All values in the table are calculated results: the density of states near the Fermi level and bulk modulus of 13 crystals that contain silver, obtained with PBE in Quantum ESPRESSO 7.5.

| crystal | DOS within 0.2 eV of the Fermi level (states/eV per atom) | bulk modulus (GPa) |
|---|---|---|
| AgPt3 (Cu3Au type) | 0.9 | 204.89 |
| AlAg (P4/mmm) | 0.4 | 87.77 |
| AgPb (CsCl type) | 0.4 | 53.93 |
| AgAuSn (I4/mmm) | 0.4 | 81.13 |
| CoAg (P4/nmm) | 0.8 | 121.59 |
| AgPt (P4/mmm) | 0.6 | 158.86 |
| Al2CuAg (P2/m) | 0.3 | 99.44 |
| Ag3Bi (Cu3Au type) | 0.3 | 72.94 |
| LiAgO (P4/mmm) | 0.1 | 76.98 |
| MgCdAg2 (Heusler) | 0.3 | 71.72 |
| ZnAg (CsCl type) | 0.2 | 95.51 |
| AgMo3 (P4/mmm) | 1.0 | 178.92 |
| AgMo3 (Cu3Au type) | 0.6 | 221.94 |

Crystals with a higher bulk modulus mostly also have a higher density of states near the Fermi level. This does not hold for ZnAg and AgPb, though: the bulk modulus of ZnAg is higher (95.51 GPa compared with 53.93 GPa), yet its density of states near the Fermi level is lower than that of AgPb (0.2 states/eV per atom compared with 0.4 states/eV per atom). Looking at the bulk modulus, the two ends are AgMo3 (Cu3Au type) (221.94 GPa) and AgPb (53.93 GPa).